Computed lattice parameter a and minimum optical phonon frequency for crystals of the Cu3Au type

The values below are calculated with PET-OMAD-S in UPET and cover the lattice parameter a and minimum optical phonon frequency of 12 crystals of the Cu3Au type.

```
crystal  a (Å)  min. optical phonon at Γ (cm⁻¹)
Ni3Pb    3.754                              106
CuMo3    3.851                              181
TiPd3    3.867                              139
Pd3Pb    4.040                               92
Pt3Pb    4.069                               83
Ti3Hg    4.075                              141
NaGe3    4.217                              -92
Ag3Bi    4.280                               71
ScIn3    4.447                               90
LuIn3    4.529                               83
LaSn3    4.739                               50
CaPb3    4.863                               42
```

The data show a broad trend in which the minimum optical phonon frequency is lower where the lattice parameter a is larger. LuIn3 departs from this trend: its lattice parameter a is larger than that of NaGe3 (4.529 Å against 4.217 Å), yet its minimum optical phonon frequency is higher (83 cm⁻¹ against -92 cm⁻¹). Of all crystals listed, CuMo3 shows the highest minimum optical phonon frequency, at 181 cm⁻¹, while NaGe3 shows the lowest, at -92 cm⁻¹. Along Ni3Pb 106 cm⁻¹, Pd3Pb 92 cm⁻¹, Pt3Pb 83 cm⁻¹, one element descends its group and the minimum optical phonon frequency falls with each step. Negative entries in the table denote imaginary phonon frequencies, which show that the structure is not stable in this form.